# Work function, net spin moment per atom and density of states near the Fermi level in single layers

We calculated the work function, net spin moment per atom and density of states near the Fermi level of 12 single layers. The method was PBEsol. The program was GPAW. The results are collected in the table below.

| crystal | work function (eV) | net moment per atom (μB) | DOS within 0.2 eV of the Fermi level (states/eV per atom) |
|---|---|---|---|
| Hf2MoSnS8 | 5.9 | 0.054 | 0.409 |
| Hf2VSnS8 | 5.9 | 0.083 | 0.330 |
| VWTe4 | 4.9 | 0.092 | 0.587 |
| HfTiMoS6 | 5.7 | 0.102 | 0.570 |
| TiVTe4 | 4.8 | 0.194 | 0.596 |
| Zn3FeBr8 | 5.1 | 0.333 | 0.444 |
| TaCrS4 | 5.6 | 0.444 | 0.506 |
| MnFeP2S6 | 5.1 | 0.784 | 0.799 |
| MnFeP2O6 | 5.9 | 0.900 | 0.467 |
| V3Se4 | 5.0 | 0.924 | 0.978 |
| FeCl2 | 5.3 | 1.333 | 0.710 |
| MnBrO | 5.5 | 1.333 | 0.359 |

Let us compare averages. The 3 crystals that contain hafnium have a mean work function of 5.8 eV. The rest have a mean work function of 5.2 eV. Now compare the work function with the density of states near the Fermi level. Crystals with a larger work function mostly have a lower density of states near the Fermi level. This is a tendency, not a strict rule. Not every crystal follows this trend. Compare HfTiMoS6 with Zn3FeBr8. HfTiMoS6 has the larger work function of the two, 5.7 eV against 5.1 eV. Yet its density of states near the Fermi level is higher, 0.570 states/eV per atom against 0.444 states/eV per atom. Here is one more case that does not follow the tendency. It concerns MnFeP2O6 and MnBrO. MnFeP2O6 has a larger work function than MnBrO (5.9 eV and 5.5 eV). But MnFeP2O6 has a higher density of states near the Fermi level (0.467 states/eV per atom and 0.359 states/eV per atom).